Computed lattice parameter a and formation energy for crystals of space group P3m1 that contain nitrogen

The table below gives the lattice parameter a and formation energy of 11 crystals of space group P3m1 that contain nitrogen. All values were obtained from PBEsol calculations carried out in VASP.

| crystal | a (Å) | formation energy (eV/atom) |
|---|---|---|
| ScAl5N6 | 3.1412 | -1.48 |
| ZrHfSi4N6 | 2.8241 | -0.84 |
| VCrWN3 | 2.7669 | -0.82 |
| ScGa5N6 | 3.2267 | -0.78 |
| YGa2N3 | 3.3359 | -0.77 |
| Ta2Nb2C3N | 3.0507 | -0.76 |
| MgCuNF | 3.3114 | -0.69 |
| Ga3PN2 | 3.3865 | -0.33 |
| ScIn5N6 | 3.5361 | -0.32 |
| Al4In2As5N | 3.9789 | -0.30 |
| Ga3As2N | 3.7456 | -0.12 |

A larger lattice parameter a is, on the whole, accompanied by a higher formation energy. The comparison of ScAl5N6 with VCrWN3 runs counter to this trend. Although ScAl5N6 has the larger lattice parameter a of the two (3.1412 Å against 2.7669 Å), its formation energy is lower (-1.48 eV/atom against -0.82 eV/atom). ScGa5N6 also departs from the trend when compared with Ta2Nb2C3N, as it combines a larger lattice parameter a (3.2267 Å versus 3.0507 Å) with a lower formation energy (-0.78 eV/atom versus -0.76 eV/atom). The largest lattice parameter a in the table is that of Al4In2As5N (3.9789 Å), and the smallest is that of VCrWN3 (2.7669 Å). The lattice parameter a grows with each step down the group in the series ScAl5N6 3.1412 Å, ScGa5N6 3.2267 Å, ScIn5N6 3.5361 Å, in which all other elements are kept the same.